## Results for crystals that contain gold: volume per atom and formation energy

Listed below are the calculated volume per atom and formation energy of 12 crystals that contain gold. All values come from PBE calculations carried out in VASP 6.6.1. Calculations of this sort leave open whether all these crystals can be made. Some of them have so far existed only on paper.

\begin{tabular}{lrrr}
\hline
crystal & structure & volume per atom (Å³) & formation energy (eV/atom) \\
\hline
NbAuGeC & R3m & 17.93 & 0.23 \\
AuHg3 & Pm-3n & 23.19 & 0.13 \\
Mn6Ni8Au8Si7 & Fm-3m & 14.23 & -0.12 \\
NaAu3 & Fm-3m & 18.84 & -0.14 \\
Cu3Au4PdSn4 & C2/m & 18.95 & -0.16 \\
Zn8AgAu7 & Pm-3m & 16.16 & -0.19 \\
InAuTeSe & P3m1 & 31.72 & -0.21 \\
Mg3CrAu10Hg2 & Pmm2 & 18.19 & -0.24 \\
AlAu & R-3m & 17.41 & -0.31 \\
LiAu & R-3m & 16.01 & -0.41 \\
Li4GaAu2Pb & R3m & 17.06 & -0.46 \\
LuAl7Au3 & R-3c & 17.98 & -0.50 \\
\hline
\end{tabular}

Of all crystals listed, NbAuGeC has the highest formation energy (0.23 eV/atom), while LuAl7Au3 has the lowest (-0.50 eV/atom). No clear connection between the formation energy and the volume per atom can be seen among these crystals.